## Calculated lattice parameter a, net spin moment per atom and Poisson's ratio of crystals with the cubic perovskite structure

The table below lists the lattice parameter a, net spin moment per atom and Poisson's ratio of 6 crystals with the cubic perovskite structure. All values were calculated with PBEsol in GPAW.

| crystal | a (Å) | net moment per atom (μB) | Poisson's ratio |
|---|---|---|---|
| KFeF3 | 4.093 | 0.800 | 0.341 |
| SrFeO3 | 3.807 | 0.696 | 0.248 |
| KCoF3 | 4.035 | 0.600 | 0.334 |
| RbMnH3 | 3.981 | 0.000 | 0.206 |
| CsMnH3 | 4.109 | 0.000 | 0.208 |
| NaMnH3 | 3.693 | 0.000 | 0.226 |

- The net spin moment per atom mostly follows the Poisson's ratio, so that a higher Poisson's ratio tends to come with a larger net spin moment per atom.
- This does not hold for KCoF3 and SrFeO3. Although KCoF3 has the higher Poisson's ratio of the two (0.334 against 0.248), its net spin moment per atom is smaller, at 0.600 μB against 0.696 μB.
- Taken together, the 3 crystals in the table that contain hydrogen have a mean Poisson's ratio of 0.213. For the other crystals, the mean is 0.308.